### Comparing point defects in crystals that contain cadmium by maximum atomic spin moment and maximum atomic orbital moment

For 8 point defects in crystals that contain cadmium we calculated the maximum atomic spin moment and maximum atomic orbital moment with PBEsol+SOC in VASP, and the results are in the table below. We relaxed the structures with r2SCAN first and then ran the calculations on them.

| crystal | crystal structure | defect | max. spin moment of an atom (μB) | max. orbital moment of an atom (μB) |
|---|---|---|---|---|
| Mg2CdSe3 | Cc | 5.56% As | 0.27 | 0.044 |
| Ga4CdO7 | C2/c | Hg-doped, cell of 24 atoms | 0.34 | 0.035 |
| CaCdC2O6 | R-3 | Ag-doped, cell of 40 atoms | 0.36 | 0.080 |
| Cd2SnO4 | Pbam | Sn vacancy, cell of 27 atoms | 0.57 | 0.006 |
| CdTe | zinc blende | 12.5% Nb | 1.72 | 0.046 |
| CdSiP2 | I-42d | V-doped, cell of 40 atoms | 2.27 | 0.114 |
| CdS | zinc blende | Fe-doped, cell of 32 atoms | 3.31 | 0.097 |
| CdSe | wurtzite | Mn-doped, cell of 36 atoms | 4.24 | 0.013 |

For these crystals, knowing the maximum atomic spin moment tells you little about the maximum atomic orbital moment. In terms of maximum atomic spin moment, Mg2CdSe3 with 5.56% As sits at the low end with 0.27 μB and Mn-doped CdSe at the high end with 4.24 μB.